Bulk modulus and volume per atom in crystals of space group C222

For 14 crystals of space group C222, bulk modulus and volume per atom were calculated with PBE, using the unnamed code. The results are collected below.

| crystal | bulk modulus (GPa) | volume per atom (Å³) |
|---|---|---|
| Cd6TeSeS4 | 48 | 28.16 |
| CuAuSn8 | 51 | 25.49 |
| NiAuSn8 | 54 | 24.89 |
| AuPdSn8 | 54 | 25.63 |
| CoAuSn8 | 55 | 24.53 |
| In6AsP5 | 58 | 26.95 |
| W2MoSn6 | 128 | 19.91 |
| Ta2NbGe6 | 148 | 16.41 |
| TiSn3O8 | 151 | 13.61 |
| ZrHfGe2O8 | 168 | 12.75 |
| Ti3SnO8 | 171 | 12.37 |
| Zr3HfO8 | 174 | 14.51 |
| Zr2Ni2PtRuSi4 | 179 | 14.87 |
| ZrHfSi2O8 | 190 | 11.62 |

Most crystals with a larger volume per atom have a lower bulk modulus, with some exceptions. The trend does not always hold. Zr2Ni2PtRuSi4 has a larger volume per atom than ZrHfGe2O8 (14.87 Å³ against 12.75 Å³), yet its bulk modulus is higher: 179 GPa compared with 168 GPa. Crystals that contain oxygen, 5 in number, average 12.97 Å³ in volume per atom, compared with 22.98 Å³ for the rest.